We calculated the formation energy and volume per atom of 14 crystals that contain tantalum with PBE as implemented in VASP, and the table that follows reports the values obtained.

| crystal | structure | formation energy (eV/atom) | volume per atom (Å³) |
|---|---|---|---|
| CsLiTa2O6 | Amm2 | -2.517 | 13.68 |
| TaW2MoSi8 | P2/m | -0.387 | 13.91 |
| Ta2Se5 | I4/mmm | -0.270 | 39.97 |
| Ta2NbAl9 | Fmmm | -0.358 | 15.96 |
| TaSnPb2O6 | P4/mmm | -1.713 | 14.25 |
| ZrTa2SiO8 | P-4m2 | -2.459 | 10.81 |
| TaMnAlRh | F-43m | -0.559 | 14.14 |
| TaAl5 | P-3m1 | -0.018 | 16.93 |
| TaVGe2 | R-3m | 0.098 | 17.14 |
| TaNb2CN2 | C2/m | -0.875 | 10.97 |
| HfTa3O8 | P4/mmm | -2.578 | 10.57 |
| TaAg | Cmmm | 0.352 | 17.85 |
| TaMo4CN4 | P-6m2 | -0.485 | 10.39 |
| Y2ScTaO7 | Cmmm | -3.253 | 13.27 |

- Within the table, Ta2Se5 has the largest volume per atom, at 39.97 Å³, while TaMo4CN4 has the smallest, at 10.39 Å³.
- On the whole, the volume per atom is larger where the formation energy is higher, even if not every pair of crystals follows this pattern.
- One pair that departs from this trend is TaMo4CN4 and CsLiTa2O6. Although the formation energy of TaMo4CN4 is higher (-0.485 eV/atom compared with -2.517 eV/atom), its volume per atom of 10.39 Å³ is smaller than the 13.68 Å³ found for CsLiTa2O6.